Table of mean nearest-neighbour distance and density for crystals of space group R3m that contain oxygen

The table lists the mean nearest-neighbour distance and density of 12 crystals of space group R3m that contain oxygen, calculated with PET-OMat-S in UPET. The column for mean atomic mass is derived from the formula alone.

```
crystal    mean nearest-neighbour distance (Å)  mean atomic mass (u)  density (g/cm³)
BaCeO2F2                                  2.36                    58             5.68
HfPbO3                                    2.13                    87             9.87
TiSnPb2O6                                 2.09                    68             8.31
LaFeO3                                    2.07                    49             6.39
ScBiO3                                    2.07                    60             6.63
BaTiO3                                    2.06                    47             5.71
SrTiO3                                    2.06                    37             4.93
GaInCuO4                                  1.99                    45             6.17
CaTiO3                                    1.98                    27             3.77
MgTiO3                                    1.88                    24             3.30
LiCNO                                     1.45                    12             1.82
LaH3C3O6                                  1.29                    21             3.19
```

As a rule, a higher density goes with a higher mean atomic mass in this table. Compare GaInCuO4 and BaCeO2F2: the density is 6.17 g/cm³ against 5.68 g/cm³, the mean atomic mass 45 u against 58 u, so GaInCuO4 combines a higher density with a mean atomic mass that is lower. BaCeO2F2 is less dense than GaInCuO4 although its atoms are heavier, because they take up more room: 16.9 Å³ per atom against 12.0 Å³. Density is mean atomic mass divided by volume per atom, so this accounts for the difference. Moving one element down its group gives MgTiO3 3.30 g/cm³, CaTiO3 3.77 g/cm³, SrTiO3 4.93 g/cm³, BaTiO3 5.71 g/cm³. The density rises throughout. The density is highest for HfPbO3 (9.87 g/cm³) and lowest for LiCNO (1.82 g/cm³).